This page collects calculated Young's modulus and transverse speed of sound for 9 crystals of two elements. The calculations used vdW-DF-cx in SIESTA.

| crystal | structure | Young's modulus (GPa) | transverse speed of sound (km/s) |
|---|---|---|---|
| BN | wurtzite | 860 | 10.5 |
| SiC | wurtzite | 438 | 7.7 |
| TaRh3 | Cu3Au type | 425 | 3.5 |
| ScN | rock salt | 391 | 6.2 |
| YPt3 | Cu3Au type | 223 | 2.3 |
| ScAl3 | Cu3Au type | 168 | 4.8 |
| Cd6Mo | Fm-3m | 103 | 2.1 |
| CdTe | rock salt | 66 | 1.9 |
| SnTe | rock salt | 66 | 2.0 |

A higher transverse speed of sound mostly goes with a higher Young's modulus here. An example against the trend: ScN has a transverse speed of sound of 6.2 km/s, TaRh3 one of 3.5 km/s. The Young's modulus of ScN is 391 GPa, which is lower than 425 GPa for TaRh3.